In the table that follows, 12 crystals of space group I4/mmm that contain oxygen are listed together with their band gap, formation energy and net spin moment per atom. These values were not measured but calculated, with PBE in VASP 6.6.1.

```
crystal	band gap (eV)	formation energy (eV/atom)	net moment per atom (μB)
CrTl2Pb2O6	0.000	-1.046	0.1
Sr4Fe2NiPtO12	0.000	-1.729	0.5
Tl2FePb2O6	0.000	-0.852	0.3
Nd2FeO4	0.000	-2.618	1.4
CrHg2O4	0.000	-0.767	0.1
K2La2V3O10	0.000	-2.686	0.1
Sr4Ti2NbSnO12	0.000	-2.831	0.0
Sr2RhO4	0.000	-1.984	0.2
SrCaCr2O4	0.000	-2.119	0.7
Ba2Tl2CuO6	0.000	-1.428	0.0
Ce2BiO2	0.000	-2.604	0.2
Ba3Ru2O7	0.000	-1.915	0.3
```

The highest formation energy in the table was that of CrHg2O4, −0.767 eV/atom, and the lowest was that of Sr4Ti2NbSnO12, −2.831 eV/atom. No clear relation between the net spin moment per atom and the formation energy appeared in this table. Measured band gaps are usually larger than those calculated with PBE.